**Computed degree of spin polarisation near the Fermi level and net spin moment per atom in a set of crystals that contain nickel**

For 15 crystals that contain nickel, the degree of spin polarisation near the Fermi level and net spin moment per atom were calculated with PBEsol, using VASP. The results are given in the following table. Structural relaxation had been carried out earlier with PBE, not with the method of these calculations.

| crystal | degree of spin polarisation (%) | net moment per atom (μB) |
|---|---|---|
| Fe3Co2Ni (P4/mmm) | 71 | 2.093 |
| Fe3Ni4 (C2/m) | 66 | 1.483 |
| Fe2Ni2N (P4/mmm) | 65 | 1.252 |
| MnCoNi6 (P4/mmm) | 64 | 1.133 |
| MnNi2Ge (Heusler) | 24 | 0.981 |
| HfFeCo3Ni3 (P4mm) | 61 | 0.973 |
| Mn3Ni3AsP2 (P-6) | 46 | 0.799 |
| FeNi3PdPt3 (P-4m2) | 40 | 0.796 |
| TiFeNi3Pt3 (P-4m2) | 63 | 0.660 |
| Ni3Pt (Cu3Au type) | 70 | 0.622 |
| Ni3Pt (C2/m) | 72 | 0.590 |
| Ni2Pd2Pt3 (R3m) | 47 | 0.394 |
| GaNi2Ru (Heusler) | 44 | 0.285 |
| Cr6FeNi (Pm-3) | 13 | 0.252 |
| LiNiO2 (R-3m) | 100 | 0.250 |

No clear connection between the degree of spin polarisation near the Fermi level and the net spin moment per atom is apparent in these data. The degree of spin polarisation near the Fermi level ranges from 13 % for Cr6FeNi to 100 % for LiNiO2. The degree of spin polarisation near the Fermi level of Fe3Co2Ni is 71 % and that of Ni3Pt (C2/m) is 72 %, almost equal. Their net spin moment per atom, however, differs clearly: 2.093 μB against 0.590 μB.